### Formation energy, elastic constant C44 and Young's modulus in a set of crystals that contain carbon

Below are the formation energy, elastic constant C44 and Young's modulus of 12 crystals that contain carbon. We calculated them with PET-OMat-S, using UPET.

```
crystal              formation energy (eV/atom)  C44 (GPa)  Young's modulus (GPa)
Ti4CN3 (P4/mmm)                           -1.58      162.7                    428
TaNb2C3 (P-3m1)                           -0.56      199.7                    417
Ta2Nb3MoC6 (P3m1)                         -0.46      200.4                    419
TaAlMoC (P6_3mc)                          -0.38      123.7                    254
Ta2NbMo2C5 (I4/mmm)                       -0.30      129.1                    426
CrMoCN (P3m1)                             -0.24      239.7                    483
NbAlC2 (P6_3mc)                            0.08       65.0                    160
CrMoC2 (P4/mmm)                            0.13       95.5                    326
TaSi2Ge2C (P3m1)                           0.30       36.1                     66
KAgMo2C2 (P-6m2)                           0.47       37.6                    140
VGaSiC (P3m1)                              0.51       23.4                     54
SnC (wurtzite)                             0.74       79.3                    217
```

CrMoCN has the highest elastic constant C44 in the table, at 239.7 GPa. VGaSiC has the lowest elastic constant C44, at 23.4 GPa. Here Young's modulus and elastic constant C44 mostly rise together. A higher Young's modulus usually comes with a higher elastic constant C44. Compare Ti4CN3 and Ta2Nb3MoC6. Ti4CN3 has the higher Young's modulus, 428 GPa against 419 GPa. But its elastic constant C44, 162.7 GPa, is lower than the 200.4 GPa of Ta2Nb3MoC6.

A calculation cannot show that a crystal can be made. Some of those listed exist only on paper.